Computed effective hole mass, minimum direct gap and volume per atom of crystals that contain strontium

For 8 crystals that contain strontium, the effective hole mass, minimum direct gap and volume per atom given below were calculated with PBEsol using ABINIT 10.8.3. The formula alone fixes the mean atomic mass, so this column is not a calculated result.

| crystal | structure | hole mass (mₑ) | minimum direct gap (eV) | mean atomic mass (u) | volume per atom (Å³) |
|---|---|---|---|---|---|
| Sr2TiPbO6 | P4mm | 1.5 | 1.402 | 53 | 14.120 |
| Sr2TiSnO6 | Fm-3m | 1.1 | 3.228 | 44 | 12.560 |
| SrMgTi2O6 | I-42m | 1.1 | 2.305 | 30 | 10.902 |
| SrAlGeH | P3m1 | 0.6 | 1.306 | 47 | 18.738 |
| SrS | rock salt | 0.5 | 2.771 | 60 | 26.593 |
| SrMgS2 | R-3m | 0.5 | 3.082 | 44 | 21.729 |
| SrTe | rock salt | 0.3 | 2.304 | 108 | 36.049 |
| SrZn2AsP | P3m1 | 0.2 | 0.552 | 65 | 20.790 |

A larger volume per atom tends to go with a smaller effective hole mass in this table. SrS and SrZn2AsP go against this tendency: SrS has the larger volume per atom (26.593 Å³ against 20.790 Å³), yet its effective hole mass, 0.5 mₑ, is larger than that of SrZn2AsP, 0.2 mₑ. The effective hole mass ranges from 0.2 mₑ for SrZn2AsP to 1.5 mₑ for Sr2TiPbO6.